# Computed distance to the site's neighbours and maximum gap near the Fermi level of vanadium-doped crystals

Calculations with rev-vdW-DF2 in VASP 6.6.1 gave the distance to the site's neighbours and maximum gap near the Fermi level shown here. The table contains 7 vanadium-doped crystals.

```
crystal    crystal structure                                                             defect  mean distance to neighbours (Å)  max. gap near the Fermi level (eV)
MoTe2               P6_3/mmc  V-doped, +1% biaxial strain in the (0001) plane, cell of 24 atoms                            2.696                               0.453
WMoTe4                 P-6m2                                          V-doped, cell of 24 atoms                            2.691                               0.565
WMoTeSe3                P3m1                                          V-doped, cell of 24 atoms                            2.578                               0.578
WMoTe2Se2              P-6m2                                          V-doped, cell of 24 atoms                            2.524                               0.407
MnPS3                   C2/m                                          V-doped, cell of 30 atoms                            2.498                               0.812
WMoS4                  P-6m2                                          V-doped, cell of 24 atoms                            2.355                               0.765
MoO3                  P2_1/m                                          V-doped, cell of 32 atoms                            1.796                               1.287
```

The maximum gap near the Fermi level and the distance to the site's neighbours tend to move in opposite directions. Where the maximum gap near the Fermi level is larger, the distance to the site's neighbours is mostly smaller. V-doped WMoTe4 and V-doped WMoTe2Se2 form an exception. The maximum gap near the Fermi level of V-doped WMoTe4 is 0.565 eV, against 0.407 eV for V-doped WMoTe2Se2. The distance to the site's neighbours of V-doped WMoTe4 is 2.691 Å, which is larger than the 2.524 Å of V-doped WMoTe2Se2. The mean maximum gap near the Fermi level is 0.501 eV for the 4 crystals that contain tellurium. It is 0.955 eV for the remaining crystals. V-doped MoO3 has the largest maximum gap near the Fermi level, with 1.287 eV. V-doped WMoTe2Se2 has the smallest, with 0.407 eV.